### Net spin moment per atom and volume per atom in crystals that contain hafnium

For 15 crystals that contain hafnium, net spin moment per atom and volume per atom were calculated with PBE, using Quantum ESPRESSO. The results are collected below.

```
crystal           net moment per atom (μB)  volume per atom (Å³)
HfV2O6 (C222)                         0.22                  20.7
HfNiF6 (Fm-3m)                        0.25                  16.3
ZrHfCo6B (P4mm)                       0.31                  12.1
HfTiTa2O8 (Cmm2)                      0.16                  12.0
HfFe2O4 (spinel)                      1.14                  12.0
HfVO4 (P2_1)                          0.17                  11.4
Hf3CrN4 (Pm-3m)                       0.43                  11.3
Hf3VCN3 (Amm2)                        0.12                  11.3
ZrHf2MoO8 (Amm2)                      0.17                  11.0
Hf3V2N5 (Immm)                        0.33                  10.8
HfV3O8 (Immm)                         0.25                  10.7
HfCrC2 (R-3m)                         0.39                  10.6
HfCrWC3 (P3m1)                        0.32                  10.6
HfTiCrN3 (Imm2)                       0.35                  10.2
HfTi2VO8 (P422)                       0.08                  10.0
```

No consistent trend connects the volumes per atom to the net spin moments per atom in this set. The largest net spin moment per atom belongs to HfFe2O4 with 1.14 μB, the smallest net spin moment per atom to HfTi2VO8 with 0.08 μB.